Calculated density and net spin moment per atom of crystals of space group Pmmm that contain palladium

For 12 crystals of space group Pmmm that contain palladium, the table reports the density and net spin moment per atom as calculated with PBEsol in VASP. The mean atomic mass does not come from the calculations. It follows from the formula.

```
crystal        density (g/cm³)  net moment per atom (μB)  mean atomic mass (u)
Ni2PdPt                 13.671                      0.52                104.72
Co2PdPt                 13.601                      1.11                104.84
NiPd2Pt2Ge              12.992                      0.17                122.39
Fe2PdPt                 12.907                      1.61                103.30
FeCoAuPd                12.852                      1.27                104.54
FeNiPdRh                10.608                      1.20                 80.97
Co2NiPd                 10.155                      1.13                 70.74
MnFe2CoNi2Pd2            9.591                      1.53                 69.47
Fe2Ni5Pd                 9.472                      1.17                 63.95
Co3Pd3Si2                9.418                      0.39                 69.03
Mn2CoNi4Pd               9.368                      1.18                 63.75
MnFeCoPd                 9.052                      2.15                 69.03
```

The table places Ni2PdPt at the top in density with 13.671 g/cm³ and MnFeCoPd at the bottom with 9.052 g/cm³. Crystals with a higher mean atomic mass tend to have a higher density as well, though not in every case. Compared with Ni2PdPt, NiPd2Pt2Ge has a higher mean atomic mass (122.39 u against 104.72 u) and still a density that is lower (12.992 g/cm³ against 13.671 g/cm³). Although the atoms of NiPd2Pt2Ge are heavier, NiPd2Pt2Ge is the less dense of the two, because its atoms take up more room: 15.643 Å³ per atom against 12.720 Å³ for Ni2PdPt. The mean density is 13.293 g/cm³ for the 4 crystals that contain platinum and 10.064 g/cm³ for all other entries.